Using GPAW at the MS2 level, the minimum direct gaps were obtained for 9 crystals that contain fluorine. They are listed below. Structural relaxation had been carried out beforehand with r2SCAN. The mean atomic mass column is obtained from the formula, not from the calculations.

| crystal | structure | minimum direct gap (eV) | mean atomic mass (u) |
|---|---|---|---|
| YF3 | Fm-3m | 6.66 | 36 |
| CsNa2ScF6 | I4/m | 5.49 | 34 |
| Na3ScCl4F2 | I4/mmm | 5.00 | 29 |
| InF3 | R-3c | 4.67 | 43 |
| BiF3 | Fm-3m | 4.42 | 66 |
| LiZnF3 | Pnma | 4.23 | 26 |
| NaZnF3 | Pnma | 3.99 | 29 |
| InF3 | Fm-3m | 1.87 | 43 |
| K2PtF4 | P4/mmm | 1.86 | 50 |

The largest minimum direct gap belongs to YF3 (6.66 eV) and the smallest to K2PtF4 (1.86 eV). The minimum direct gap does not follow the mean atomic mass in any evident way in these data.